We calculated band gap and mean nearest-neighbour distance for 13 crystals of space group C2/m. The method was SCAN and the program was VASP. The results are collected in the table below.

| crystal | band gap (eV) | mean nearest-neighbour distance (Å) |
|---|---|---|
| YAl6GaN8 | 3.31 | 1.986 |
| ScAl6GaN8 | 3.14 | 2.005 |
| Al6GaInN8 | 3.05 | 2.005 |
| Ba2TaBiO6 | 2.76 | 2.168 |
| ZnSnO3 | 1.94 | 1.968 |
| Si5Ge | 0.53 | 2.352 |
| Ge3Te2Se | 0.20 | 2.876 |
| Al13Os4 | 0.00 | 2.536 |
| ZrTi5N6 | 0.00 | 2.105 |
| ZrHf5C6 | 0.00 | 2.307 |
| FeCo2Pt | 0.00 | 2.518 |
| ZrHf5N6 | 0.00 | 2.236 |
| Nb2Mo3 | 0.00 | 2.709 |

YAl6GaN8 has a mean nearest-neighbour distance of 1.986 Å and ZnSnO3 one of 1.968 Å, so the two are nearly equal in this respect. Their band gap tells a different story: 3.31 eV for YAl6GaN8, 1.94 eV for ZnSnO3. Sorting the rows by mean nearest-neighbour distance reveals a pattern. Crystals whose mean nearest-neighbour distance is larger tend to have a band gap that is smaller, though not in every case. Si5Ge and ZrTi5N6 go against this tendency. Si5Ge has the larger mean nearest-neighbour distance of the two (2.352 Å and 2.105 Å), but its band gap of 0.53 eV is larger than that of ZrTi5N6, which is 0.00 eV. Of the crystals in the table, 3 contain gallium. These have a mean band gap of 3.17 eV. The other crystals have a mean of 0.54 eV.